Computed mean nearest-neighbour distance, energy above the bulk and work function for single layers

For 12 single layers, the mean nearest-neighbour distance, energy above the bulk and work function given in the table were obtained from LDA calculations performed with CP2K.

| crystal | mean nearest-neighbour distance (Å) | energy above the bulk (J/m²) | work function (eV) |
|---|---|---|---|
| CrTe2 | 2.65 | 0.435 | 5.314 |
| VMoS4 | 2.33 | 0.421 | 6.083 |
| TiTe2 | 2.73 | 0.326 | 5.069 |
| TiSnS4 | 2.44 | 0.294 | 6.389 |
| ZrTiSe4 | 2.56 | 0.274 | 5.454 |
| In3Te4 | 2.90 | 0.257 | 5.112 |
| ZrTeSe | 2.72 | 0.245 | 5.143 |
| MoSe2 | 2.51 | 0.235 | 5.117 |
| CrPSe4 | 2.26 | 0.205 | 5.166 |
| MnPSe3 | 2.29 | 0.187 | 4.838 |
| GaCuI4 | 2.77 | 0.142 | 5.091 |
| YCI | 2.22 | 0.133 | 4.653 |

The energy above the bulk and the work function tend to increase together, so that crystals whose energy above the bulk is higher mostly show a larger work function. For TiTe2 and CrPSe4 the tendency does not hold. With 0.326 J/m², the energy above the bulk of TiTe2 is higher than the 0.205 J/m² of CrPSe4, yet its work function, 5.069 eV, is smaller than 5.166 eV. Among the crystals in the table, TiSnS4 has the largest work function (6.389 eV), whereas YCI has the smallest (4.653 eV). The 3 crystals that contain titanium have a mean work function of 5.637 eV, while the remaining ones average 5.169 eV.